Table of mean nearest-neighbour distance and minimum direct gap for films with (11-20) faces that contain oxygen

The table below lists 12 films with (11-20) faces that contain oxygen. For each crystal it gives the mean nearest-neighbour distance and minimum direct gap. All values were calculated with LDA in VASP.

| crystal | crystal structure | film | mean nearest-neighbour distance (Å) | minimum direct gap (eV) |
|---|---|---|---|---|
| LuScO3(11-20) | P3m1 | 3.4 Å | 1.9800 | 3.220 |
| MgSnO3(11-20) | R-3 | 7.9 Å | 1.9899 | 1.388 |
| AlInO3(11-20) | R3c | 7.7 Å | 1.8927 | 1.841 |
| CaZrO3(11-20) | P3m1 | 7.1 Å | 2.0366 | 3.656 |
| BaSrCuBrO2(11-20) | R3m | 8.2 Å | 2.1745 | 1.555 |
| Li2ZrMoO6(11-20) | R-3 | 5.1 Å | 1.8072 | 3.452 |
| NaNbO3(11-20) | R3c | 8.1 Å | 1.9315 | 2.911 |
| MgZnO2(11-20) | R-3m | 7.4 Å | 2.0168 | 0.969 |
| MgZn2CdO4(11-20) | P3m1 | 8.2 Å | 1.9327 | 1.310 |
| GaAgO2(11-20) | P3m1 | 4.6 Å | 1.8989 | 1.208 |
| ScInO3(11-20) | R3c | 8.0 Å | 2.0282 | 2.305 |
| InCuO2(11-20) | P6_3/mmc | 8.2 Å | 1.8744 | 0.347 |

Let us start with the mean nearest-neighbour distance. BaSrCuBrO2(11-20) has the largest mean nearest-neighbour distance in the table, at 2.1745 Å. Li2ZrMoO6(11-20) has the smallest, at 1.8072 Å. Next, compare the mean nearest-neighbour distance with the minimum direct gap. In this table, the two show no clear relation. The mean nearest-neighbour distance hardly differs between MgZnO2(11-20) (2.0168 Å) and ScInO3(11-20) (2.0282 Å). The minimum direct gap differs clearly: 0.969 eV for MgZnO2(11-20), 2.305 eV for ScInO3(11-20).